The longitudinal speed of sound and elastic constant C44 of crystals of three elements

Below are 13 crystals of three elements with their longitudinal speed of sound and elastic constant C44. Every value comes from a PET-OMat-S calculation in UPET 0.3.1.

| crystal | structure | longitudinal speed of sound (km/s) | C44 (GPa) |
|---|---|---|---|
| LuTlSe2 | R-3m | 3.045 | 24 |
| Hg3SeS2 | I-4m2 | 3.045 | 24 |
| CsTi2P2 | I4/mmm | 3.777 | 8 |
| ZnNiSb2 | P-3m1 | 3.825 | 29 |
| Zn2TeSe | R3m | 3.856 | 20 |
| Li6CoSn2 | P-62m | 3.987 | 11 |
| Ag4PtIr3 | P-6m2 | 4.121 | 31 |
| SrCu2S2 | I4/mmm | 4.638 | 18 |
| Co2AgRh | P3m1 | 4.939 | 46 |
| Hf2Nb2N3 | R3m | 5.691 | 81 |
| Nb2RuC | P6_3/mmc | 6.330 | 60 |
| Al2NiRu | Heusler | 6.473 | 113 |
| VGaC2 | R3m | 6.715 | 38 |

Of all entries, Al2NiRu shows the highest elastic constant C44 and CsTi2P2 the lowest elastic constant C44. Crystals with a higher elastic constant C44 mostly have a higher longitudinal speed of sound as well. Compare ZnNiSb2 with SrCu2S2: a higher elastic constant C44 for ZnNiSb2 (29 GPa against 18 GPa) comes with a lower longitudinal speed of sound (3.825 km/s against 4.638 km/s). The trend also fails for LuTlSe2 relative to Li6CoSn2. Although its elastic constant C44 is higher (24 GPa versus 11 GPa), LuTlSe2 has a longitudinal speed of sound of 3.045 km/s, which is lower than the 3.987 km/s of Li6CoSn2.